Here we have 8 crystals of the Cu3Au type, and for each one the table lists the longitudinal speed of sound, volume per atom and Debye temperature, all calculated with LDA in VASP 6.6.1.

```json
[
  {"crystal": "YPb3", "longitudinal speed of sound (km/s)": 2.7, "volume per atom (Å³)": 26.950, "elastic Debye temperature (K)": 128},
  {"crystal": "YSn3", "longitudinal speed of sound (km/s)": 3.6, "volume per atom (Å³)": 24.378, "elastic Debye temperature (K)": 201},
  {"crystal": "HfAl3", "longitudinal speed of sound (km/s)": 5.7, "volume per atom (Å³)": 16.295, "elastic Debye temperature (K)": 431},
  {"crystal": "Ag3Au", "longitudinal speed of sound (km/s)": 3.9, "volume per atom (Å³)": 16.162, "elastic Debye temperature (K)": 226},
  {"crystal": "HfIr3", "longitudinal speed of sound (km/s)": 5.2, "volume per atom (Å³)": 14.894, "elastic Debye temperature (K)": 389},
  {"crystal": "GaPt3", "longitudinal speed of sound (km/s)": 4.6, "volume per atom (Å³)": 14.505, "elastic Debye temperature (K)": 313},
  {"crystal": "Al3Co", "longitudinal speed of sound (km/s)": 7.3, "volume per atom (Å³)": 12.993, "elastic Debye temperature (K)": 558},
  {"crystal": "VZn3", "longitudinal speed of sound (km/s)": 5.7, "volume per atom (Å³)": 12.886, "elastic Debye temperature (K)": 450}
]
```

Most of the time, the crystal with the higher Debye temperature is the one with the smaller volume per atom. Take HfAl3 and GaPt3, though. The Debye temperature of HfAl3 is higher, 431 K to 313 K, but its volume per atom, at 16.295 Å³, is larger than the 14.505 Å³ of GaPt3.